We calculated the change in volume per atom, distance to the site's neighbours and density of states near the Fermi level of 9 point defects in crystals that contain silicon with HSEsol as implemented in the unnamed plane-wave code, and the values are collected in the table.

| crystal | crystal structure | defect | change in volume (%) | mean distance to neighbours (Å) | DOS within 0.4 eV of the Fermi level (states/eV per atom) |
|---|---|---|---|---|---|
| Zr5Si3 | P6_3/mcm | Ge-doped, cell of 48 atoms | 0.1 | 2.9181 | 0.355 |
| Hf5Si3 | P6_3/mcm | Ga-doped, cell of 32 atoms | 0.4 | 2.8868 | 0.342 |
| NiSi2 | fluorite | Sc-doped, cell of 24 atoms | 5.4 | 2.5753 | 0.242 |
| Pt2Si | I4/mmm | Zn-doped, cell of 24 atoms | 0.4 | 2.6821 | 0.236 |
| PtSi | Pnma | 6.25% Zr | 1.3 | 2.7382 | 0.220 |
| CoSi2 | fluorite | Ti-doped, cell of 24 atoms | 3.6 | 2.5103 | 0.203 |
| AlCo2Si2 | P-3m1 | Pt-doped, cell of 30 atoms | 2.4 | 2.5351 | 0.198 |
| Pd2Si | P-62m | Ni-doped, cell of 27 atoms | −1.2 | 2.3082 | 0.172 |
| FeCo2Si | Heusler | Cu-doped, cell of 32 atoms | 0.4 | 2.4286 | 0.162 |

- When the crystals were compared pairwise, the one with the higher density of states near the Fermi level usually also had the larger distance to the site's neighbours.
- The trend was broken by Sc-doped NiSi2 and PtSi with 6.25% Zr: although the density of states near the Fermi level was higher for Sc-doped NiSi2 (0.242 states/eV per atom) than for PtSi with 6.25% Zr (0.220 states/eV per atom), the distance to the site's neighbours of Sc-doped NiSi2 was smaller, at 2.5753 Å against 2.7382 Å.
- The density of states near the Fermi level was highest for Ge-doped Zr5Si3 (0.355 states/eV per atom) and lowest for Cu-doped FeCo2Si (0.162 states/eV per atom).
- A mean density of states near the Fermi level of 0.188 states/eV per atom was found for the 3 crystals that contain cobalt, against 0.261 states/eV per atom for the others.